Results for crystals of two elements: formation energy, density and mean nearest-neighbour distance

Calculations with r2SCAN in VASP 6.6.1 give the formation energy, density and mean nearest-neighbour distance for each of the 11 crystals of two elements in the table.

```
crystal  structure  formation energy (eV/atom)  density (g/cm³)  mean nearest-neighbour distance (Å)
GeO2          Pccn                     −1.7203             3.61                                1.727
SiGe9         Imm2                      0.0037             5.03                                2.434
RuSe2       rutile                     −0.2137             7.06                                2.446
Cr3Sn        Pm-3n                      0.4939             8.51                                2.445
Cd7Ag        Fm-3m                      0.0188             8.91                                3.089
LiHg     CsCl type                     −0.3931             9.68                                2.849
LuNi5       P6/mmm                     −0.3074            10.01                                2.457
V3Re7         P3m1                      0.1132            16.72                                2.674
FeW3         Fm-3m                      0.2029            16.79                                2.692
AlPt3       I4/mcm                     −0.7392            17.21                                2.598
RuRe3       P2_1/m                      0.0573            18.90                                2.675
```

Of the crystals in the table, Cr3Sn has the highest formation energy (0.4939 eV/atom) and GeO2 has the lowest formation energy (−1.7203 eV/atom). Sorting the crystals by density leaves the formation energy without any clear order, so the two appear unrelated in this set.